For 14 crystals of two elements, the table gives volume per atom and density. The values come from BLYP+D4 calculations that I run in the unnamed plane-wave code. Unlike the other columns, the mean atomic mass follows directly from the formula.

| crystal | structure | volume per atom (Å³) | mean atomic mass (u) | density (g/cm³) |
|---|---|---|---|---|
| LaBi | rock salt | 36.73 | 174 | 7.86 |
| WC | rock salt | 10.47 | 98 | 15.53 |
| TaN | WC type | 10.98 | 97 | 14.74 |
| TaN | rock salt | 10.82 | 97 | 14.96 |
| Cu3Au | Cu3Au type | 13.18 | 97 | 12.21 |
| GaAs | wurtzite | 22.87 | 72 | 5.25 |
| HfO2 | P2_1/c | 11.84 | 70 | 9.84 |
| CdO | rock salt | 13.42 | 64 | 7.94 |
| Ta2O5 | I4/mmm | 19.28 | 63 | 5.44 |
| CaSe | zinc blende | 34.54 | 60 | 2.86 |
| NiSi | Pnma | 12.04 | 43 | 5.98 |
| GaN | WC type | 10.03 | 42 | 6.93 |
| NiSi2 | fluorite | 13.20 | 38 | 4.82 |
| TiSi2 | Fddd | 13.99 | 35 | 4.12 |

I see a tendency for the volume per atom to be smaller in crystals whose density is higher. LaBi and NiSi2 go against this: LaBi has the higher density (7.86 g/cm³ against 4.82 g/cm³), yet its volume per atom is larger, 36.73 Å³ against 13.20 Å³. Although LaBi takes up more room per atom than NiSi2, it is the denser of the two. Its mean atomic mass is 174 u compared with 38 u, and that outweighs the larger volume. The mean volume per atom is 10.61 Å³ among the crystals that contain nitrogen (there are 3) and 18.32 Å³ among the others.